### Energy above the bulk, layer spacing and mean nearest-neighbour distance for a set of sheets that contain tellurium

Listed are 11 sheets that contain tellurium together with their energy above the bulk, layer spacing and mean nearest-neighbour distance. The values were calculated in VASP with PBE+D3(BJ).

| crystal | form | energy above the bulk (J/m²) | layer spacing (Å) | mean nearest-neighbour distance (Å) |
|---|---|---|---|---|
| Sb4Te5Se | 2 layers | 0.448 | 9.966 | 2.9966 |
| Sb4Te3Se3 | 3 layers | 0.433 | 9.736 | 2.9199 |
| ZrTe5 | 2 layers | 0.375 | 7.176 | 2.9027 |
| ScSb3Te5Se | 2 layers | 0.484 | 10.015 | 2.8644 |
| ZnSnTe2 | 3 layers | 0.476 | 8.211 | 2.7107 |
| Sc2Sb2Te3S3 | 2 layers | 0.384 | 9.694 | 2.6557 |
| V2Mo2Te5Se3 | 2 layers | 0.725 | 12.701 | 2.6175 |
| TiVTe2Se2 | 2 layers | 0.629 | 6.259 | 2.5720 |
| PtTeS | 4 layers | 1.076 | 4.789 | 2.5363 |
| Mo3Te2Se3S | 2 layers | 0.537 | 6.622 | 2.5252 |
| TeSeO6 | 2 layers | 0.244 | 4.852 | 1.8604 |

Of all entries, the mean nearest-neighbour distance is largest for Sb4Te5Se and smallest for TeSeO6, the values being 2.9966 Å and 1.8604 Å respectively. The layer spacing and the mean nearest-neighbour distance tend to increase together: where the layer spacing is larger, the mean nearest-neighbour distance is mostly larger too.

One departure from this pattern concerns V2Mo2Te5Se3 and ZrTe5. The layer spacing of V2Mo2Te5Se3 is larger (12.701 Å against 7.176 Å), while its mean nearest-neighbour distance is smaller (2.6175 Å against 2.9027 Å). Another case of this kind concerns ScSb3Te5Se and Sb4Te3Se3. The layer spacing of ScSb3Te5Se is larger, at 10.015 Å as opposed to 9.736 Å, while its mean nearest-neighbour distance is smaller, with 2.8644 Å for ScSb3Te5Se and 2.9199 Å for Sb4Te3Se3. For PtTeS and TeSeO6 the layer spacing is nearly identical (4.789 Å and 4.852 Å), while the mean nearest-neighbour distance differs noticeably (2.5363 Å and 1.8604 Å).